### Calculated density and volume per atom for crystals of two elements

For 6 crystals of two elements we calculated the density and volume per atom with M06-L in ABACUS, and the table collects the results. Unlike the other columns, the mean atomic mass is fixed by the formula alone.

| crystal | density (g/cm³) | volume per atom (Å³) | mean atomic mass (u) |
|---|---|---|---|
| SnSe2 (CdI2 type) | 5.7 | 27.1 | 92.22 |
| InP (zinc blende) | 4.6 | 26.1 | 72.90 |
| NaCl (rock salt) | 2.1 | 23.6 | 29.22 |
| ZnSe (zinc blende) | 5.2 | 23.2 | 72.18 |
| GaP (zinc blende) | 4.1 | 20.2 | 50.35 |
| MgO (rock salt) | 3.5 | 9.7 | 20.15 |

The density and the mean atomic mass mostly go up together here. Where the density is higher, the mean atomic mass is usually higher too. Not every pair fits. For ZnSe the density is 5.2 g/cm³ and for InP it is 4.6 g/cm³, so ZnSe is ahead there. Its mean atomic mass, however, is lower: 72.18 u for ZnSe, 72.90 u for InP. Why is InP less dense than ZnSe when its atoms are heavier? They take up more room (26.1 Å³ per atom against 23.2 Å³), and density is mean atomic mass over volume per atom. That fully accounts for it. Of all the crystals here, SnSe2 has the highest density, at 5.7 g/cm³, and NaCl has the lowest, at 2.1 g/cm³.